**Formation energy, mean nearest-neighbour distance and density across crystals that contain gold**

The table below lists the formation energy, mean nearest-neighbour distance and density of 12 crystals that contain gold, calculated with LDA in VASP. The mean atomic mass needs no calculation, since the formula alone fixes it.

| crystal | formation energy (eV/atom) | mean atomic mass (u) | mean nearest-neighbour distance (Å) | density (g/cm³) |
|---|---|---|---|---|
| AuRuC2O6 (R-3) | -1.076 | 42 | 1.47 | 6.72 |
| AgAuSeS (R3m) | 0.105 | 104 | 2.40 | 7.64 |
| ScAuO2 (P6_3/mmc) | -2.524 | 68 | 2.03 | 8.62 |
| SrAu2O4 (I4_1/a) | -1.454 | 78 | 2.07 | 9.63 |
| LiCdAuSn (F-43m) | -0.311 | 109 | 2.87 | 9.91 |
| NiAuSn2 (P-3m1) | -0.310 | 123 | 2.60 | 10.91 |
| BaAu2 (P6/mmm) | -0.658 | 177 | 2.97 | 11.14 |
| Cu3Au3Sb2 (Pmm2) | 0.082 | 128 | 2.61 | 12.57 |
| LuAuSn (P6_3mc) | -0.811 | 164 | 2.79 | 12.64 |
| Cu3Au3Sn2 (Amm2) | -0.014 | 127 | 2.62 | 13.08 |
| AuPt (WC type) | 0.050 | 196 | 2.77 | 20.66 |
| Au3Pt4 (R3m) | 0.023 | 196 | 2.78 | 20.88 |

Looking at the mean nearest-neighbour distance, AuRuC2O6 is at the low end of the table with 1.47 Å and BaAu2 at the high end with 2.97 Å. Crystals with a larger mean nearest-neighbour distance mostly have a higher mean atomic mass as well. It does not hold for LiCdAuSn and Cu3Au3Sb2. Here the crystal with the larger mean nearest-neighbour distance, LiCdAuSn (2.87 Å against 2.61 Å), is also the one whose mean atomic mass is lower (109 u against 128 u).

Calculations of this kind do not show whether all of these crystals can actually be made, and some of them exist only on paper.